Below we give the densities of states near the Fermi level for 14 crystals of two elements, as calculated with r2SCAN in VASP. The mean atomic mass column reflects the composition only and is not a result of the calculations.

| crystal | DOS within 0.2 eV of the Fermi level (states/eV per atom) | mean atomic mass (u) |
|---|---|---|
| TaAg (P4/nmm) | 0.79 | 144.41 |
| VH (rock salt) | 0.76 | 25.98 |
| InAg (Pm) | 0.29 | 111.34 |
| FeIr7 (Fm-3m) | 0.71 | 175.17 |
| W3Mo5 (C2) | 0.51 | 128.91 |
| NiCu4 (R-3m) | 0.45 | 62.58 |
| CuPt (C2/m) | 0.62 | 129.31 |
| HfGe2 (Cmcm) | 0.26 | 107.92 |
| Pd4S (P-42_1c) | 0.51 | 91.55 |
| GaIn3 (Cmmm) | 0.38 | 103.55 |
| Al3Cu4 (I4/mmm) | 0.18 | 47.88 |
| Ni2Si (P6_3/mmc) | 0.54 | 48.49 |
| Pt3Ge (Cu3Au type) | 0.36 | 164.47 |
| Pt4B (R-3m) | 0.60 | 158.23 |

No systematic connection between density of states near the Fermi level and mean atomic mass appears in these data. Of all entries, TaAg shows the highest density of states near the Fermi level, at 0.79 states/eV per atom, while Al3Cu4 shows the lowest density of states near the Fermi level, at 0.18 states/eV per atom.